For this report, the density of states near the Fermi level, mean nearest-neighbour distance and density of 8 crystals that contain carbon were calculated with PBE using VASP 6.6.1, and the results are collected in the following table. It should be said that the mean atomic mass does not come from the calculations but simply from the formula of each crystal.

```json
[
  {"crystal": "Zr3Ge2PbC2 (Cmm2)", "DOS within 0.2 eV of the Fermi level (states/eV per atom)": 0.6, "mean nearest-neighbour distance (Å)": 2.290, "density (g/cm³)": 5.972, "mean atomic mass (u)": 81.3},
  {"crystal": "Ta2Nb2MoC5 (R-3m)", "DOS within 0.2 eV of the Fermi level (states/eV per atom)": 0.4, "mean nearest-neighbour distance (Å)": 2.224, "density (g/cm³)": 10.553, "mean atomic mass (u)": 70.4},
  {"crystal": "Li4Tl2CS (R-3m)", "DOS within 0.2 eV of the Fermi level (states/eV per atom)": 0.3, "mean nearest-neighbour distance (Å)": 2.502, "density (g/cm³)": 5.460, "mean atomic mass (u)": 60.1},
  {"crystal": "HfTi3WC5 (R3m)", "DOS within 0.2 eV of the Fermi level (states/eV per atom)": 0.2, "mean nearest-neighbour distance (Å)": 2.190, "density (g/cm³)": 8.789, "mean atomic mass (u)": 56.6},
  {"crystal": "Nb2Mo2CN3 (P2/m)", "DOS within 0.2 eV of the Fermi level (states/eV per atom)": 0.3, "mean nearest-neighbour distance (Å)": 2.181, "density (g/cm³)": 8.579, "mean atomic mass (u)": 54.0},
  {"crystal": "TiMo2CN2 (P-6m2)", "DOS within 0.2 eV of the Fermi level (states/eV per atom)": 0.4, "mean nearest-neighbour distance (Å)": 2.167, "density (g/cm³)": 7.671, "mean atomic mass (u)": 46.6},
  {"crystal": "VC (rock salt)", "DOS within 0.2 eV of the Fermi level (states/eV per atom)": 0.6, "mean nearest-neighbour distance (Å)": 2.079, "density (g/cm³)": 5.818, "mean atomic mass (u)": 31.5},
  {"crystal": "Si7C (R3m)", "DOS within 0.2 eV of the Fermi level (states/eV per atom)": 0.1, "mean nearest-neighbour distance (Å)": 2.193, "density (g/cm³)": 2.416, "mean atomic mass (u)": 26.1}
]
```

The mean atomic mass and the mean nearest-neighbour distance appear to be linked, since a higher mean atomic mass generally comes with a larger mean nearest-neighbour distance in this set. Nb2Mo2CN3 does not follow this trend, however: its mean atomic mass is higher than that of Si7C (54.0 u against 26.1 u), yet its mean nearest-neighbour distance, 2.181 Å, is smaller than the 2.193 Å of Si7C. The mean nearest-neighbour distance ranges from 2.079 Å for VC, which has the smallest mean nearest-neighbour distance, up to 2.502 Å for Li4Tl2CS, which has the largest mean nearest-neighbour distance.